The following 10 crystals that contain antimony are shown with density and mean nearest-neighbour distance. The calculations used PET-MAD-S 1.6 and were run in UPET.

| crystal | structure | density (g/cm³) | mean nearest-neighbour distance (Å) |
|---|---|---|---|
| Ga2SbAs | F-43m | 5.397 | 2.5207 |
| AlGa2InSb2As2 | Cm | 5.127 | 2.5364 |
| AlIn3Sb3N | R3m | 5.695 | 2.3433 |
| CuAuSb2 | P-3m1 | 9.765 | 2.7193 |
| Al3Sb2As | Cmcm | 5.092 | 2.6910 |
| Al6Sb5As | Cm | 4.126 | 2.6087 |
| AlGa4Sb5 | I-4 | 5.230 | 2.6606 |
| Al3Ga3Bi2Sb3As | Cm | 5.492 | 2.5985 |
| GeBiSbTe4 | I-4m2 | 6.586 | 3.0081 |
| K3SbS4 | I-43m | 2.630 | 2.6630 |

At 3.0081 Å, the mean nearest-neighbour distance of GeBiSbTe4 is the largest here. The mean nearest-neighbour distance of AlIn3Sb3N, 2.3433 Å, is the smallest. No clear link between density and mean nearest-neighbour distance appears in these data.